Computed elastic constant C13, elastic constant C12 and elastic constant C44 of crystals that contain cadmium

For 8 crystals that contain cadmium, the elastic constant C13, elastic constant C12 and elastic constant C44 given below were calculated with MACE-MPA-0 using MACE.

```
crystal         structure  C13 (GPa)  C12 (GPa)  C44 (GPa)
CsYCdN2             P-4m2      16.75       53.4          5
Mg3Zn2CdSe6          P31m      29.40       38.6         16
Be3CdTe2S2            R3m      29.79       41.3         24
ZnCdGeSnO6             R3      40.19      118.5         25
Zn2Cd2Ge3SnO12         R3      20.35      105.8         11
GaCd2Ni3           P4/mmm     104.26       95.1         70
Zn4CdCoAu2           R-3m      68.89       94.7         12
MgCd2Ag4Sn           R-3m      40.29       50.0          9
```

Across the table, the elastic constant C44 and the elastic constant C12 vary without a recognizable connection. Calculations of this kind do not establish whether all of these crystals can be synthesized, and some of them exist only as theoretical structures.